The table lists the outward shift of the neighbours and defect formation energy of 7 point defects in crystals that contain potassium, calculated with MACE-MPA-0+D3(BJ) in MACE.

| crystal | crystal structure | defect | mean outward shift of neighbours (Å) | defect formation energy (eV) |
|---|---|---|---|---|
| K6Si2O7 | P2_1/c | K vacancy (site 2 of 3), cell of 29 atoms | 0.136 | 2.22 |
| CsK3Cl4 | Pm-3m | K vacancy, cell of 31 atoms | 0.193 | 3.20 |
| KBr | CsCl type | K vacancy, cell of 31 atoms | 0.090 | 3.34 |
| RbKIBr | P4/mmm | Br vacancy, cell of 31 atoms | 0.165 | 3.60 |
| K2TaNbO6 | P4/mmm | K vacancy, cell of 29 atoms | 0.023 | 4.13 |
| K3TaNb2O9 | P4mm | O vacancy (site 5 of 6), cell of 29 atoms | 0.086 | 5.60 |
| KBa3Ru2O9 | P6_3/mmc | Ru vacancy, cell of 29 atoms | 0.535 | 7.74 |

Of the crystals in the table, the Ru vacancy in KBa3Ru2O9 has the largest outward shift of the neighbours (0.535 Å) and the K vacancy in K2TaNbO6 the smallest outward shift of the neighbours (0.023 Å). In this set of crystals, the defect formation energy does not follow the outward shift of the neighbours in any clear way. All defects are neutral, and their energies refer to atoms exchanged with the pure elements.